### Calculated maximum gap near the Fermi level, distance to the site's neighbours and substitution energy of tin-doped crystals

For 19 tin-doped crystals, the maximum gap near the Fermi level, distance to the site's neighbours and substitution energy were calculated with PBE, using VASP, and the results are collected in the following table.

| crystal | crystal structure | defect | max. gap near the Fermi level (eV) | mean distance to neighbours (Å) | substitution energy (eV) |
|---|---|---|---|---|---|
| LiBiF6 | R-3 | Sn-doped, cell of 32 atoms | 3.0 | 2.00 | −0.1 |
| RbGa3 | I-4m2 | Sn-doped, cell of 24 atoms | 0.3 | 2.73 | 0.3 |
| GaIn3O6 | R3 | Sn-doped, cell of 40 atoms | 0.9 | 2.15 | 0.4 |
| AlInS3 | R3c | Sn-doped, cell of 30 atoms | 1.0 | 2.70 | 0.9 |
| RbLaAl2As2 | Pm | Sn-doped, cell of 24 atoms | 0.3 | 2.84 | 1.2 |
| Sc2GaN3 | P-3m1 | Sn-doped, cell of 24 atoms | 0.9 | 2.22 | 1.2 |
| Al2CdTe4 | I-4 | Sn-doped, cell of 35 atoms | 0.9 | 2.95 | 1.2 |
| Al3GaAsP3 | Pmm2 | Sn-doped, cell of 32 atoms | 1.4 | 2.57 | 1.7 |
| VCoSi | half-Heusler | Sn-doped, cell of 24 atoms | 0.6 | 2.46 | 1.7 |
| InGaZnO4 | R3m | Sn-doped, cell of 28 atoms | 0.7 | 2.06 | 1.8 |
| VInB2O6 | R-3 | Sn-doped, cell of 40 atoms | 2.5 | 2.09 | 2.6 |
| Al2GaN3 | P6_3mc | Sn-doped, cell of 48 atoms | 2.4 | 2.12 | 3.5 |
| Si3N4 | P6_3/m | Sn-doped, cell of 28 atoms | 3.6 | 1.99 | 4.3 |
| VCu3S4 | P-43m | Sn-doped, cell of 32 atoms | 1.1 | 2.42 | 4.4 |
| BaTiO3 | R3m | Sn-doped, cell of 35 atoms | 2.6 | 2.08 | 4.7 |
| Al5GaN6 | Cm | Sn-doped, cell of 24 atoms | 2.5 | 2.16 | 5.4 |
| TaNbO5 | Cm | Sn-doped, cell of 28 atoms | 2.3 | 2.08 | 5.8 |
| Li3PO4 | Pmn2_1 | Sn-doped, cell of 32 atoms | 4.3 | 1.97 | 7.2 |
| KNbF6 | P4_2/mcm | Sn-doped, cell of 32 atoms | 5.3 | 2.00 | 7.8 |

The maximum gap near the Fermi level and the distance to the site's neighbours move in opposite directions in most cases, though not in every pair of crystals. Sn-doped Al3GaAsP3 departs from this tendency. Its maximum gap near the Fermi level is larger than that of Sn-doped InGaZnO4 (1.4 eV against 0.7 eV), yet its distance to the site's neighbours is larger (2.57 Å against 2.06 Å).

The mean distance to the site's neighbours is 2.56 Å among the 6 crystals that contain aluminium and 2.17 Å among those that do not. Sn-doped Al2CdTe4 stands at the upper end of the range, with a distance to the site's neighbours of 2.95 Å, and Sn-doped Li3PO4 at the lower end, with 1.97 Å.

These defects are neutral. In each case the energy is for atoms exchanged with the pure elements.